**The minimum direct gaps of crystals that contain nitrogen**

We calculated the minimum direct gaps of 10 crystals that contain nitrogen with PW91 in SIESTA 5.4.2, and the results are listed below. Before these calculations, all structures were relaxed with LDA. We did not calculate the mean atomic mass. It is simply worked out from the chemical formula.

```
crystal          mean atomic mass (u)  minimum direct gap (eV)
SrHfN2 (R-3m)                      74                      0.7
Al3BN4 (P-43m)                     18                      3.4
AlB5N6 (Cm)                        14                      5.7
Y3Al5N8 (Cmm2)                     32                      1.2
Si4GePbN8 (R3m)                    36                      1.2
Y3In5N8 (Cmm2)                     60                      1.2
ZrSi4GeN8 (R3m)                    28                      1.3
HfSi4GeN8 (R3m)                    34                      1.5
ScAl3N4 (P-43m)                    23                      3.8
Ga7InN8 (P3m1)                     45                      1.1
```

On the whole, crystals with a higher mean atomic mass have a smaller minimum direct gap, though not every pair follows this. Not all crystals follow this pattern. The mean atomic mass is higher for Y3In5N8 (60 u) than for Ga7InN8 (45 u), whereas the minimum direct gap of Y3In5N8 (1.2 eV) is larger than that of Ga7InN8 (1.1 eV). The mean minimum direct gap is 3.5 eV among the 4 crystals that contain aluminium, compared with 1.2 eV among the rest.